**C-axis Drude plasma energy and formation energy across a set of crystals that contain tin**

The 10 crystals that contain tin in the following table are characterised by their c-axis Drude plasma energy and formation energy, each value being the result of a calculation with r2SCAN in the unnamed code.

```
crystal           c-axis Drude plasma energy (eV)  formation energy (eV/atom)
In2AuSn (P-6m2)                             8.594                     -0.0102
SrMg2InSn (I4mm)                            2.679                     -0.4764
AgAu2Sn (P-6m2)                             7.330                      0.0043
InAuPdSn (P3m1)                             5.867                     -0.3698
Cu2AgSn (P-6m2)                             8.125                      0.2136
InAuSn2 (P4/mmm)                            8.806                      0.1251
InCuSn2 (P-6m2)                             7.148                      0.2004
AuPd2SnSb (P3m1)                            5.098                     -0.2898
NiSn (NiAs type)                            5.436                     -0.2093
GaAuPd2Sn (P3m1)                            4.641                     -0.3157
```

The formation energy and the c-axis Drude plasma energy tend to go together: where the formation energy is higher, the c-axis Drude plasma energy is mostly higher as well. The tendency does not hold everywhere. Compared with In2AuSn, InCuSn2 has the higher formation energy (0.2004 eV/atom against -0.0102 eV/atom) but a c-axis Drude plasma energy that is lower, 7.148 eV against 8.594 eV.